Net spin moments per atom of crystals that contain ruthenium

Below are 13 crystals that contain ruthenium. Their net spin moments per atom come from calculations with LDA in SIESTA. The crystal structures were relaxed with PBE before these calculations. The mean atomic mass is fixed by the formula. The calculations do not change it.

| crystal | structure | net moment per atom (μB) | mean atomic mass (u) |
|---|---|---|---|
| Al4CoNi2Ru | R-3m | 0.000 | 48.16 |
| Ru3O4 | Fd-3m | 0.092 | 52.46 |
| Ru2PbAs2H2O10 | C2/m | 0.106 | 42.42 |
| ZrRuSnPbO6 | R3m | 0.198 | 61.42 |
| ZrRuSn2O6 | R3m | 0.199 | 52.57 |
| Sr3Ru2O7 | I4/mmm | 0.221 | 48.08 |
| Zn2FeRu3Ge2 | I4mm | 0.284 | 79.38 |
| SrRuO3 | I4/mcm | 0.293 | 47.34 |
| Zn2Fe3RuGe2 | I4mm | 0.359 | 68.08 |
| CoNiRu | P3m1 | 0.604 | 72.90 |
| MnFe2Ni7Ru2 | Pmmm | 0.892 | 64.97 |
| CoRu | Cmmm | 1.067 | 80.00 |
| MnRuAs | P-62m | 1.300 | 76.98 |

Of all the crystals, MnRuAs has the largest net spin moment per atom (1.300 μB). Al4CoNi2Ru has the smallest net spin moment per atom (0.000 μB). Crystals with a larger net spin moment per atom mostly have a higher mean atomic mass as well. This is a trend, not a strict rule.

The trend does not hold for SrRuO3 and ZrRuSnPbO6. SrRuO3 has a net spin moment per atom of 0.293 μB and ZrRuSnPbO6 one of 0.198 μB. Still, the mean atomic mass of SrRuO3 is lower: 47.34 u against 61.42 u. The 6 crystals that contain oxygen have a mean net spin moment per atom of 0.185 μB. For the rest, the mean is 0.644 μB.

These calculations do not show whether all of these crystals can be made. Some of them exist only on paper.